### Crystals of space group I4mm and their calculated formation energy and band gap

Calculations with r2SCAN+rVV10 in the unnamed code supply the formation energy and band gap of the 10 crystals of space group I4mm shown below. The column of mean atomic mass is derived from the chemical formulae rather than from the calculations.

| crystal | formation energy (eV/atom) | band gap (eV) | mean atomic mass (u) |
|---|---|---|---|
| SnPbTeO2 | −1.02 | 0.00 | 97.10 |
| MgCdPb2O4 | −1.42 | 0.63 | 76.89 |
| ZrTiPb2O6 | −2.68 | 2.59 | 64.95 |
| BaNb2Al2Pb3O12 | −2.63 | 1.37 | 59.53 |
| BaAl2Pb3Bi2O12 | −1.83 | 0.00 | 71.14 |
| YSc7In4N12 | −1.45 | 0.74 | 42.96 |
| Mg5CdPb6O12 | −1.71 | 1.60 | 69.55 |
| CdHgSn2PbS5 | −0.52 | 0.00 | 91.79 |
| BaTa2Al2Pb3O12 | −2.70 | 2.01 | 68.34 |
| SrIrGe3 | −0.59 | 0.00 | 99.55 |

A mean band gap of 1.17 eV is found for the 7 crystals that contain oxygen, and one of 0.25 eV for all other crystals in the table. Crystals with a larger band gap tend, on the whole, to have a lower formation energy. The tendency does not hold for MgCdPb2O4 and BaAl2Pb3Bi2O12. With a band gap of 0.63 eV, MgCdPb2O4 lies above BaAl2Pb3Bi2O12 at 0.00 eV, yet the formation energy of MgCdPb2O4 is higher, with −1.42 eV/atom against −1.83 eV/atom.